Crystals of space group Cm: calculated formation energy, mean nearest-neighbour distance, transverse speed of sound and Young's modulus

For 6 crystals of space group Cm, the formation energy, mean nearest-neighbour distance, transverse speed of sound and Young's modulus were calculated with PET-OMat-S using UPET, and the results are collected in the following table.

```
crystal     formation energy (eV/atom)  mean nearest-neighbour distance (Å)  transverse speed of sound (km/s)  Young's modulus (GPa)
MnCrCd2Pt2                        0.12                                2.724                             1.289                     45
Cu4AgRh                           0.09                                2.577                             1.992                    106
NbVAs4                           -0.41                                2.593                             3.386                    194
AlGa2In3N6                       -0.35                                1.997                             3.564                    196
TiTa5C2N4                        -0.94                                2.089                             3.647                    412
Nb3CrC2N2                        -0.50                                2.146                             4.639                    406
```

Sorting the crystals by formation energy reveals a general tendency for the Young's modulus to be lower where the formation energy is higher. The trend does not hold for every pair. For AlGa2In3N6 the formation energy is -0.35 eV/atom, higher than the -0.41 eV/atom of NbVAs4, but the Young's modulus of AlGa2In3N6 is 196 GPa, which is higher than the 194 GPa found for NbVAs4. Among all entries, the highest formation energy is found for MnCrCd2Pt2 and the lowest formation energy for TiTa5C2N4, with values of 0.12 eV/atom and -0.94 eV/atom respectively.